Lattice parameter c and bulk modulus in a set of crystals with the hcp structure

For 11 crystals with the hcp structure, I calculated lattice parameter c and bulk modulus with PET-OMat-S in UPET 0.3.1, and the table collects them.

\begin{tabular}{lrr}
\hline
crystal & c (Å) & bulk modulus (GPa) \\
\hline
Ru & 4.289 & 294.63 \\
Pd & 4.612 & 159.39 \\
Os & 4.354 & 383.68 \\
Ti & 4.657 & 107.99 \\
Rb & 8.232 & 2.93 \\
Sc & 5.141 & 50.18 \\
Pt & 4.658 & 247.24 \\
Fe & 3.883 & 206.02 \\
Y & 5.677 & 34.80 \\
Re & 4.475 & 330.96 \\
Zr & 5.149 & 88.87 \\
\hline
\end{tabular}

Mostly, the crystals with a higher bulk modulus show a smaller lattice parameter c. Against the tendency, Re and Fe stand the other way round in lattice parameter c: Re has the higher bulk modulus (330.96 GPa vs. 206.02 GPa), but a lattice parameter c of 4.475 Å, which is larger than 3.883 Å. Os has the highest bulk modulus here (383.68 GPa), and Rb the lowest (2.93 GPa).